### Lattice thermal conductivity at 300 K and mean nearest-neighbour distance for a set of crystals that contain oxygen

Listed are 11 crystals that contain oxygen together with their lattice thermal conductivity at 300 K and mean nearest-neighbour distance. The values were calculated in UPET with PET-MAD-S 1.6. No calculation enters the mean atomic mass, which is determined by the formula of each crystal.

```
crystal    structure  mean atomic mass (u)  lattice thermal conductivity at 300 K (W/(m K))  mean nearest-neighbour distance (Å)
BeSO4            I-4                 17.51                                               16                                1.498
Sc2Si2O7        C2/m                 23.46                                               10                                1.709
Ba2ZrTiO6      Fm-3m                 50.97                                                6                                2.181
SiO2          P3_221                 20.03                                                7                                1.613
MgCd2O3        P-3m1                 49.52                                                6                                2.246
Zr2SiGeO8        I-4                 34.26                                               11                                1.783
LiAlO2      P4_12_12                 16.48                                               18                                1.801
ScAgO2      P6_3/mmc                 46.21                                               21                                2.083
MgSO4           Cmcm                 20.06                                                5                                1.564
InCuO2          R-3m                 52.59                                               19                                1.919
CaMoO4        I4_1/a                 33.34                                                3                                1.889
```

With 21 W/(m K), ScAgO2 shows the highest lattice thermal conductivity at 300 K of the set, while CaMoO4, with 3 W/(m K), shows the lowest. The lattice thermal conductivity at 300 K does not appear to follow the mean nearest-neighbour distance in any systematic way for the crystals listed here.